Below are PET-OMAD-S values of formation energy and Debye temperature for 12 crystals that contain iodine, all calculated with UPET.

| crystal | structure | formation energy (eV/atom) | elastic Debye temperature (K) |
|---|---|---|---|
| Ti2IN | P-6m2 | -0.742 | 475.6 |
| SrCaSbI | Pmmm | -1.286 | 205.1 |
| Sr2BIN2 | R-3m | -1.381 | 199.9 |
| Zn6P3I2Br | P31m | -0.342 | 191.7 |
| Cu4ICl3 | P-43m | -0.350 | 190.6 |
| Na4HI3 | Pm-3m | -0.984 | 185.4 |
| BaSrAsI | R3m | -1.512 | 171.8 |
| Na6CdI8 | Fm-3m | -1.242 | 152.9 |
| CsSnICl2 | P4/mmm | -1.335 | 148.1 |
| Cu2HgI4 | P-42m | -0.345 | 128.0 |
| Rb3LiI4 | Pm-3m | -1.448 | 118.5 |
| InTlAg2I4 | I422 | -0.461 | 112.4 |

Zn6P3I2Br has the highest formation energy (-0.342 eV/atom) and BaSrAsI the lowest formation energy (-1.512 eV/atom). Compared across the table, Debye temperature and formation energy follow no evident pattern. The 3 crystals that contain strontium have a mean formation energy of -1.393 eV/atom, the others one of -0.805 eV/atom.